# Computed longitudinal speed of sound and minimum optical phonon frequency for a set of crystals of space group P6_3/mmc that contain germanium

Using the unnamed code at the PBEsol level, we calculated the longitudinal speed of sound and minimum optical phonon frequency of 9 crystals of space group P6_3/mmc that contain germanium. The results are tabulated below. The mean atomic mass is derived from the formula alone and is included for reference.

```
crystal  longitudinal speed of sound (km/s)  min. optical phonon at Γ (cm⁻¹)  mean atomic mass (u)
LiAuGe                                  3.4                            37.47                 92.18
LaInGe                                  3.9                           -53.42                108.79
LiAgGe                                  3.9                            32.01                 62.48
MnPtGe                                  4.1                            59.76                107.55
Ti2InGe                                 5.0                            69.13                 70.80
YMgGe                                   5.2                            74.38                 61.95
Sc2Ge                                   5.4                           119.17                 54.18
MgScGe                                  5.8                           101.26                 47.30
Al2GeC                                  7.2                            61.43                 34.65
```

On the whole, the longitudinal speed of sound tends to rise with the minimum optical phonon frequency. YMgGe and Al2GeC go against this tendency. YMgGe has the higher minimum optical phonon frequency (74.38 cm⁻¹ against 61.43 cm⁻¹), yet its longitudinal speed of sound is lower (5.2 km/s against 7.2 km/s). Of the crystals listed, Sc2Ge has the highest minimum optical phonon frequency (119.17 cm⁻¹) and LaInGe the lowest (-53.42 cm⁻¹).

Should any phonon frequency in the table be negative, it is to be read as imaginary, and the structure is then not stable in this form.